The table lists the surface energy and mean nearest-neighbour distance of 9 films with (110) faces, calculated with MACE-MPA-0 in MACE.

```
crystal         crystal structure    film  surface energy (J/m²)  mean nearest-neighbour distance (Å)
ZnO(110)                rock salt   7.6 Å                   1.44                                2.100
NiCuSe2S2(110)               P2/m   5.8 Å                   0.17                                2.295
BeCoNiGe(110)               F-43m   7.7 Å                   1.33                                2.306
Al2CoNi(110)               P4/mmm   6.1 Å                   1.78                                2.434
AlCu2Au(110)                 Pmmm   4.4 Å                   0.79                                2.611
NbWGe4(110)                  C2/m   6.2 Å                   1.48                                2.663
Ti2AlGa(110)                 Pmmm   9.3 Å                   1.53                                2.746
Ta(110)                       bcc  14.1 Å                   2.21                                2.833
Ta8Au(110)                 I4/mmm  20.4 Å                   2.64                                2.841
```

Of all entries, Ta8Au(110) has the largest mean nearest-neighbour distance, at 2.841 Å. ZnO(110) has the smallest, at 2.100 Å. The mean nearest-neighbour distance and the surface energy broadly increase together across the table. The trend does not hold for AlCu2Au(110) against ZnO(110). Although AlCu2Au(110) has a larger mean nearest-neighbour distance, 2.611 Å compared with 2.100 Å, its surface energy of 0.79 J/m² is lower than the 1.44 J/m² of ZnO(110). NiCuSe2S2(110) and BeCoNiGe(110) have nearly the same mean nearest-neighbour distance, 2.295 Å and 2.306 Å, but clearly different surface energies, 0.17 J/m² and 1.33 J/m².